## Results for crystals of the CsCl type: Fermi velocity and mean nearest-neighbour distance

The table below lists the Fermi velocity and mean nearest-neighbour distance of 11 crystals of the CsCl type. All values were calculated with LDA in SIESTA 5.4.2.

```
crystal,mean Fermi velocity (×10⁵ m/s),mean nearest-neighbour distance (Å)
NbCu,4.4,2.6505
TiRh,3.6,2.6426
TiSi,2.6,2.6544
YIr,4.7,2.9057
CuPt,3.2,2.5547
ZrRh,5.7,2.7993
InBi,11.9,3.3041
HfRh,5.8,2.7713
LiBi,14.6,3.0724
FeNi,2.5,2.4039
TiMo,4.4,2.6915
```

- Of all crystals in the table, InBi has the largest mean nearest-neighbour distance, at 3.3041 Å. The smallest mean nearest-neighbour distance belongs to FeNi, at 2.4039 Å.
- The mean nearest-neighbour distance and the Fermi velocity mostly rise together in this table.
- Compare TiSi with TiRh. The mean nearest-neighbour distance is 2.6544 Å for TiSi and 2.6426 Å for TiRh. The Fermi velocity, however, is 2.6 ×10⁵ m/s for TiSi and 3.6 ×10⁵ m/s for TiRh, so it is lower for TiSi.
- The series TiRh 2.6426 Å, ZrRh 2.7993 Å, HfRh 2.7713 Å replaces one element by its heavier homologues. The mean nearest-neighbour distance shows no steady trend along it.